Formation energy, mean nearest-neighbour distance and density across a set of crystals of four elements

For this exercise we calculated the formation energy, mean nearest-neighbour distance and density of 15 crystals of four elements with MACE-MPA-0, using MACE, and collected the results in the table.

```
crystal,formation energy (eV/atom),mean nearest-neighbour distance (Å),density (g/cm³)
In3Ni5AgAu7 (Amm2),0.003,2.68,13.32
Al3NiIrRu (P4mm),-0.783,2.55,9.12
Hf2TiTaSi4 (Pmmm),-0.393,2.63,8.82
ZrSn2Pb3O9 (Cmmm),-1.856,2.19,8.44
La2HfPbO6 (P4/mmm),-2.553,2.24,8.10
SnPb3Te3S (P4/mmm),-0.374,3.11,7.24
ZrTiMoN3 (Imm2),-1.246,2.14,7.16
SrZrGa2Ag2 (Imm2),-0.282,2.77,6.75
Y2AlGa2N5 (R-3m),-0.804,2.21,6.05
AlInCdO4 (Imma),-2.060,2.02,6.02
NaInCu2O4 (Amm2),-1.051,1.97,5.63
Ti2Cr2AlN3 (P6_3mc),-0.942,2.10,5.35
Co2Ni2RuSi10 (Imm2),-0.421,2.34,5.04
Ca3Zr3In2C2 (P-4m2),-0.266,2.53,5.01
Mg2CdSeS2 (Cmc2_1),-1.133,2.51,3.30
```

Of the crystals in the table, In3Ni5AgAu7 has the highest formation energy, 0.003 eV/atom, and La2HfPbO6 has the lowest, -2.553 eV/atom. Compare the formation energy with the mean nearest-neighbour distance: where one is higher, the other is usually larger too. NaInCu2O4 and La2HfPbO6 go against this. The formation energy is higher for NaInCu2O4 (-1.051 eV/atom) than for La2HfPbO6 (-2.553 eV/atom), whereas the mean nearest-neighbour distance of NaInCu2O4, 1.97 Å, is smaller than that of La2HfPbO6, 2.24 Å. If we take only the 4 crystals that contain oxygen, we find a mean formation energy of -1.880 eV/atom, compared with -0.604 eV/atom for all others.